The table lists the density of states near the Fermi level, maximum atomic spin moment and degree of spin polarisation near the Fermi level of 7 crystals of three elements, calculated with RPBE in GPAW. All structures were taken from prior relaxations with rev-vdW-DF2.

```
crystal  structure  DOS within 0.2 eV of the Fermi level (states/eV per atom)  max. spin moment of an atom (μB)  degree of spin polarisation (%)
ReSnS4        P3m1                                                      0.406                             0.748                             76.7
CrPI         P-6m2                                                      0.708                             3.396                             59.1
CrPtS4        P2/m                                                      0.428                             2.421                             39.2
MnPTe3        C2/m                                                      0.630                             3.539                             12.3
VPtS4         P2/m                                                      0.413                             1.135                             78.6
MnPSe3         R-3                                                      0.386                             4.012                             45.1
MoPI         P-6m2                                                      0.746                             1.508                             58.4
```

In general, the maximum atomic spin moment was smaller where the degree of spin polarisation near the Fermi level was higher. Against this, CrPI had a higher degree of spin polarisation near the Fermi level than CrPtS4 (59.1 % and 39.2 %), while its maximum atomic spin moment was larger (3.396 μB and 2.421 μB).

For the 3 entries that contain sulfur, the mean degree of spin polarisation near the Fermi level came to 64.8 %. For the others it came to 43.7 %. The highest degree of spin polarisation near the Fermi level in the table belonged to VPtS4 (78.6 %), the lowest to MnPTe3 (12.3 %). The degree of spin polarisation near the Fermi level hardly differed between CrPI (59.1 %) and MoPI (58.4 %), while the maximum atomic spin moment did: 3.396 μB against 1.508 μB.